Gap between filled and empty levels and maximum atomic spin moment for point defects in crystals that contain oxygen, as calculated

Calculations with PBEsol+U in VASP give the gap between filled and empty levels and maximum atomic spin moment for the 9 point defects in crystals that contain oxygen in the table below. We did not relax the structures with the same method: that step had already been done with r2SCAN.

| crystal | crystal structure | defect | gap between filled and empty levels (eV) | max. spin moment of an atom (μB) |
|---|---|---|---|---|
| ScVO4 | I4_1/a | Pb-doped, cell of 24 atoms | 0.00 | 0.162 |
| HfW2O8 | P-3m1 | Ta-doped, cell of 33 atoms | 0.00 | 0.468 |
| BiVO4 | I4_1/amd | W-doped, cell of 36 atoms | 0.00 | 0.498 |
| LiTaO3 | R3c | Zn-doped, cell of 40 atoms | 0.00 | 0.626 |
| LiNbO3 | R3c | Zn-doped, cell of 40 atoms | 0.08 | 0.638 |
| ZnMoO4 | P2/c | Cu-doped, cell of 24 atoms | 1.52 | 0.736 |
| SrTiO3 | I4/mcm | Mn-doped, cell of 40 atoms | 1.34 | 2.957 |
| MgAl2O4 | Cmcm | Fe-doped, cell of 42 atoms | 3.32 | 3.743 |
| Li4Nb3Mn3Te2O16 | Cm | Mn-on-Li antisite (site 4 of 4), cell of 28 atoms | 0.11 | 4.603 |

As a rule of thumb, a larger gap between filled and empty levels goes with a larger maximum atomic spin moment in this table, with some exceptions. One exception: Cu-doped ZnMoO4 has a larger gap between filled and empty levels than the Mn-on-Li antisite in Li4Nb3Mn3Te2O16 (1.52 eV against 0.11 eV), while its maximum atomic spin moment is smaller (0.736 μB against 4.603 μB).